## Calculated substitution energy and change in volume per atom of germanium-doped crystals

We report the substitution energy and change in volume per atom of 11 germanium-doped crystals, calculated at the SevenNet-0 level with SevenNet.

```
crystal	crystal structure	defect	substitution energy (eV)	change in volume (%)
Si3N4	P31c	Ge-doped, cell of 28 atoms	2.51	1.49
Al2O3	R-3c	Ge-doped, cell of 40 atoms	5.16	1.43
Sr3P4	Fdd2	Ge-doped, cell of 28 atoms	0.69	1.12
NiSi2	fluorite	Ge-doped, cell of 24 atoms	0.27	1.00
TiSi2	Cmcm	Ge-doped, cell of 30 atoms	0.33	0.84
GaIn2As2P	P3m1	Ge-doped, cell of 24 atoms	0.68	0.50
GaIn2As3	P3m1	Ge-doped, cell of 36 atoms	0.68	0.32
Ta2NbAl12W	Pmmm	Ge-doped, cell of 32 atoms	0.37	0.25
AlGa2As3	I-4m2	Ge-doped, −1.2% biaxial strain in the (001) plane, cell of 30 atoms	0.77	0.13
AlIn3B2Sb6	C222	Ge-doped, cell of 24 atoms	0.14	-1.59
SnSiO4	C222_1	Ge-doped, cell of 24 atoms	-0.84	-3.56
```

Among these crystals, Ge-doped Si3N4 has the largest change in volume per atom (1.49 %) and Ge-doped SnSiO4 the smallest (-3.56 %). Crystals with a higher substitution energy tend to have a larger change in volume per atom as well. An exception appears for Ge-doped AlGa2As3 and Ge-doped NiSi2, where Ge-doped AlGa2As3 has the higher substitution energy (0.77 eV against 0.27 eV) but a smaller change in volume per atom (0.13 % against 1.00 %).